### Results for crystals that contain molybdenum: maximum atomic spin moments

The table lists maximum atomic spin moments for 6 crystals that contain molybdenum, calculated with PBEsol in GPAW. Before these calculations, all structures were relaxed with rev-vdW-DF2. The mean atomic mass is not a result of the calculations, but follows directly from the chemical formula.

| crystal | structure | mean atomic mass (u) | max. spin moment of an atom (μB) |
|---|---|---|---|
| ReMoTe4 | P-6m2 | 132.09 | 0.344 |
| VMoTe4 | P-6m2 | 109.55 | 0.829 |
| VMoSe4 | P-6m2 | 77.13 | 0.755 |
| AgMoP2Se6 | C2 | 73.96 | 2.059 |
| MoCl3 | C2/m | 50.58 | 0.756 |
| VMo3S8 | P-6m2 | 49.61 | 0.561 |

Within this set, there is no evident tendency linking mean atomic mass with maximum atomic spin moment. The largest maximum atomic spin moment in the table belongs to AgMoP2Se6 (2.059 μB), the smallest to ReMoTe4 (0.344 μB).